**Crystals of space group Cm that contain phosphorus: shear modulus and heat capacity at 300 K**

Listed below are the shear modulus and heat capacity at 300 K of 6 crystals of space group Cm that contain phosphorus, as calculated in UPET 0.3.1 with PET-OMAD-S.

| crystal | shear modulus (GPa) | isobaric heat capacity at 300 K (J/(K·mol of atoms)) |
|---|---|---|
| In3SbAsP | 24.1 | 24 |
| B3SbAsP | 98.1 | 17 |
| Ga3SbAsP | 37.6 | 23 |
| B4PN3 | 232.2 | 11 |
| Al2GaPN2 | 78.5 | 18 |
| Al2GaSb2P | 31.3 | 23 |

The shear modulus and the heat capacity at 300 K tend to move in opposite directions: crystals with a higher shear modulus mostly show a lower heat capacity at 300 K. Of the crystals in the table, B4PN3 has the highest shear modulus (232.2 GPa) and In3SbAsP the lowest (24.1 GPa). The mean shear modulus is 49.1 GPa for the 3 crystals that contain gallium and 118.1 GPa for those that do not.